Crystals of space group P-62m: formation energy, longitudinal speed of sound, bulk modulus and Young's modulus

Below are the calculated formation energy, longitudinal speed of sound, bulk modulus and Young's modulus of 8 crystals of space group P-62m. All values were obtained with PET-OMAD-S in UPET 0.3.1.

| crystal | formation energy (eV/atom) | longitudinal speed of sound (km/s) | bulk modulus (GPa) | Young's modulus (GPa) |
|---|---|---|---|---|
| TaV5N6 | -1.289 | 8.3 | 313.3 | 478 |
| Mg6Se5S | -1.287 | 5.2 | 63.8 | 88 |
| TaMoSi | -0.588 | 5.8 | 221.4 | 294 |
| CaInGe | -0.490 | 3.7 | 48.5 | 49 |
| Ti6Ga2B | -0.466 | 6.3 | 124.4 | 178 |
| Mg5Cd | -0.051 | 4.7 | 39.0 | 50 |
| PdWGe | 0.036 | 5.0 | 227.8 | 211 |
| Na5Mg | 0.057 | 3.6 | 10.2 | 11 |

- Where the Young's modulus is higher, the bulk modulus is usually higher as well.
- TaMoSi and PdWGe run against this tendency: TaMoSi has the higher Young's modulus (294 GPa against 211 GPa), yet its bulk modulus is lower (221.4 GPa against 227.8 GPa).
- The mean Young's modulus is 50 GPa among the 3 crystals that contain magnesium and 242 GPa among the others.
- The highest Young's modulus in the table belongs to TaV5N6, at 478 GPa. The lowest Young's modulus belongs to Na5Mg, at 11 GPa.